For 15 films with (110) faces that contain cobalt, the table gives surface energy and mean nearest-neighbour distance. The values come from EAM calculations that I run in LAMMPS 22 Jul 2025.

```
crystal	crystal structure	film	surface energy (J/m²)	mean nearest-neighbour distance (Å)
CoCu2Ag(110)	P4/mmm	5.7 Å	1.389	2.53
Fe3Co(110)	Fm-3m	6.0 Å	1.606	2.44
FeCoPd2(110)	Pmmm	8.8 Å	1.624	2.59
CoNi2Cu3(110)	Pmmm	6.2 Å	1.635	2.49
CoNiCu2(110)	Pmmm	4.1 Å	1.667	2.47
Fe3Co2Ni(110)	P4/mmm	6.0 Å	1.697	2.43
FeCo(110)	CsCl type	8.0 Å	1.753	2.43
CoNi2Cu2(110)	I4/mmm	5.3 Å	1.760	2.49
CoNiCu(110)	I4mm	5.3 Å	1.815	2.49
CoCu2(110)	C2/m	9.4 Å	1.980	2.48
FeCo4(110)	I4/mmm	7.1 Å	1.997	2.49
Ta8Co(110)	I4/mmm	13.5 Å	2.046	2.76
Ta5CoMo4(110)	P4/mmm	9.0 Å	2.144	2.70
Fe4CoPt5(110)	P4/mmm	5.7 Å	2.643	2.57
AlCo(110)	CsCl type	8.0 Å	2.840	2.40
```

Of all the crystals here, Ta8Co(110) comes out with the largest mean nearest-neighbour distance (2.76 Å), while AlCo(110) has the smallest (2.40 Å). Here the mean nearest-neighbour distance and the surface energy seem unrelated, at least in any way the table makes clear.